The table below lists work function and density of states near the Fermi level for 10 films with (001) faces, all calculated with r2SCAN in VASP 6.6.1. The structures used here had already been relaxed with PBEsol.

```
crystal,crystal structure,film,work function (eV),DOS within 0.2 eV of the Fermi level (states/eV per atom)
Ti(001),fcc,16.2 Å,4.090,1.80
TaNb2C3(001),I4/mmm,13.4 Å,3.432,0.29
Ti2NbN3(001),Immm,9.1 Å,3.364,0.41
Hf2TiC3(001),Immm,4.8 Å,3.478,0.40
TiMo2(001),Fmmm,13.1 Å,4.792,0.97
TiTa2C3(001),I4/mmm,13.2 Å,3.465,0.31
MnCu2Sn(001),Cmcm,8.6 Å,4.340,0.36
Ti2Pd3(001),Cmcm,9.1 Å,4.375,0.79
TiCu2(001),–,"9 Å, Cu at the surface",4.650,0.62
CaSi(001),Cmcm,13.5 Å,3.332,0.19
```

There is a clear tendency in the table for a larger work function to come with a higher density of states near the Fermi level. Look at TiCu2(001) and Ti(001) to see that the rule is not strict: TiCu2(001) has a larger work function (4.650 eV against 4.090 eV), but a lower density of states near the Fermi level (0.62 states/eV per atom against 1.80 states/eV per atom).